The table lists the layer spacing and ionisation energy of 8 sheets that contain selenium, calculated with vdW-DF-cx in SIESTA.

| crystal | form | layer spacing (Å) | ionisation energy (eV) |
|---|---|---|---|
| MgIn2Se4 | 2 layers | 13.30 | 5.26 |
| Bi2TeSe2 | turned 180°, Se over Se | 10.98 | 5.79 |
| GaSe | parallel, Se over Se | 8.76 | 5.59 |
| InSe | 2 layers | 8.35 | 5.64 |
| GaInSe2 | 2 layers | 8.20 | 5.77 |
| MoTeSe | 2 layers | 6.53 | 4.23 |
| GeSnSe4 | 2 layers | 6.07 | 5.92 |
| Ge2SeS | 3 layers | 5.36 | 4.78 |

Here layer spacing and ionisation energy vary without a clear connection.